The table lists the mean nearest-neighbour distance, work function, surface energy and density of states near the Fermi level of 12 films that contain nitrogen, calculated with PBEsol in VASP.

```
crystal        crystal structure    film  mean nearest-neighbour distance (Å)  work function (eV)  surface energy (J/m²)  DOS within 0.2 eV of the Fermi level (states/eV per atom)
ScBN2(001)                  C2/m   4.9 Å                               1.6563               4.575                   0.49                                                      0.150
CrMoCN(11-20)               P3m1   4.2 Å                               1.9482               4.378                   2.92                                                      0.599
TiMoN(11-20)                P3m1   7.5 Å                               2.0097               3.541                   2.92                                                      0.676
TiNbCN(110)               P4/mmm   8.7 Å                               2.0755               3.399                   1.58                                                      0.401
TaN(10-10)                 P-62m   7.5 Å                               2.0777               4.380                   2.97                                                      0.374
Ti5NbN6(100)                C2/m  19.1 Å                               2.0790               3.146                   1.53                                                      0.431
HfTi2N3(010)                C2/c   4.6 Å                               2.0823               3.337                   3.12                                                      0.610
TaNb2CN2(010)               Imm2   4.4 Å                               2.1236               3.311                   1.50                                                      0.385
ScN(110)               rock salt  11.1 Å                               2.1565               3.179                   2.97                                                      0.076
Zr2N(100)                 rutile  10.7 Å                               2.2238               3.360                   2.60                                                      0.897
Hf3C2N(001)               I4/mmm   6.9 Å                               2.2272               3.436                   2.09                                                      0.210
Zr3CN2(001)               I4/mmm  20.8 Å                               2.2636               2.475                   1.37                                                      0.252
```

In most cases, a crystal with a larger work function has a smaller mean nearest-neighbour distance. One exception is Hf3C2N(001) compared with Ti5NbN6(100): a larger work function (3.436 eV against 3.146 eV), but a larger mean nearest-neighbour distance (2.2272 Å against 2.0790 Å).